Below are 7 crystals that contain nitrogen with their density, volume per atom and formation energy, each calculated with MACE-MPA-0 using MACE.

```
crystal,structure,density (g/cm³),volume per atom (Å³),formation energy (eV/atom)
WMoN2,Imm2,13.0,9.86,-0.3332
TaVN2,Pmm2,10.9,9.91,-0.9594
Nb3VN4,P-6m2,7.7,10.43,-0.9985
LaSc6AlN8,Pmm2,4.7,12.10,-1.6426
GaIn5N6,P3m1,6.5,15.45,-0.0288
AlInSb2N4,P-4m2,5.7,16.21,0.1479
Al6As3PN2,P31m,3.5,17.58,-0.6153
```

On the whole, a higher density goes with a smaller volume per atom, but not in every case. Compare GaIn5N6 and LaSc6AlN8. The density is higher for GaIn5N6 (6.5 g/cm³ against 4.7 g/cm³), but the volume per atom of GaIn5N6 is larger (15.45 Å³ against 12.10 Å³), contrary to the trend. Although the atoms of GaIn5N6 take up more room than those of LaSc6AlN8, GaIn5N6 is denser. This is because its mean atomic mass is higher, 60.66 u compared with 34.23 u. If we split the table, the 3 crystals that contain aluminium come to a mean density of 4.6 g/cm³, compared with 9.5 g/cm³ for the remaining ones. The density is highest for WMoN2, with 13.0 g/cm³, and lowest for Al6As3PN2, with 3.5 g/cm³.

Calculations of this kind do not show whether all of these crystals can be made. Some of them exist only on paper.